This table gives calculated values of the change in volume per atom and distance to the site's neighbours for 10 point defects in crystals that contain carbon. All values come from PBEsol calculations run in the unnamed plane-wave code.

```
crystal     crystal structure                      defect  change in volume (%)  mean distance to neighbours (Å)
TiTa2CN2                   Pm                     16.7% B                   0.6                           2.2169
Mo3P2C                    R32                    8.33% Ta                   0.8                           2.3973
Zr2Mo2SiC3             P6_3mc                    8.33% Sc                  −0.3                           2.2903
GePb2C                    R3m                       25% N                   0.6                           2.3966
C                     diamond                     6.25% N                   1.2                           1.6026
Ta4AlC3              P6_3/mmc                    12.5% Hg                   0.5                           3.0134
Ti3C2F                  P-4m2  As-doped, cell of 24 atoms                   4.2                           2.4505
Nb2GaC               P6_3/mmc  Hf-doped, cell of 32 atoms                   0.6                           2.2182
SiC                    P6_3mc                     3.12% O                   0.0                           2.0448
Mg2C             antifluorite  Co-doped, cell of 48 atoms                  −1.0                           2.2886
```

Of all crystals in the table, As-doped Ti3C2F has the largest change in volume per atom (4.2 %), and Co-doped Mg2C has the smallest change in volume per atom (−1.0 %). In this table, the distance to the site's neighbours and the change in volume per atom show no clear relation.